# A table of mean nearest-neighbour distance and maximum atomic spin moment for crystals that contain titanium

Calculated mean nearest-neighbour distance and maximum atomic spin moment are given for 15 crystals that contain titanium, using PBE as implemented in Quantum ESPRESSO 7.5.

```
crystal             mean nearest-neighbour distance (Å)  max. spin moment of an atom (μB)
Ti3VO8 (P-4m2)                                     1.93                              0.80
TiNbO4 (P-4m2)                                     1.96                              0.37
TiCrO3 (R3c)                                       1.99                              2.02
TiInF4 (P-43m)                                     2.00                              0.66
TiIn3O6 (R3)                                       2.07                              0.25
TiCr2Mo3N6 (P-31m)                                 2.10                              1.05
YTiO3 (P3m1)                                       2.13                              0.70
TiIn3N4 (Pm-3m)                                    2.31                              0.70
Ti2NbVS8 (Pmmm)                                    2.37                              0.85
TiVMnCo (P4mm)                                     2.51                              0.87
TiTaNi4 (F-43m)                                    2.52                              0.28
TiMo (P4/mmm)                                      2.65                              0.19
LiTi2Te4 (spinel)                                  2.69                              0.46
Ti4Al7Co (Pmmm)                                    2.72                              1.12
TiAu3 (I4/mmm)                                     2.86                              0.23
```

Across these crystals, maximum atomic spin moment does not follow mean nearest-neighbour distance in any evident way. Nearly the same mean nearest-neighbour distance (1.99 Å, 2.00 Å) does not imply similar maximum atomic spin moment, as TiCrO3 (2.02 μB) and TiInF4 (0.66 μB) show. We find the smallest mean nearest-neighbour distance for Ti3VO8, 1.93 Å, and the largest for TiAu3, 2.86 Å.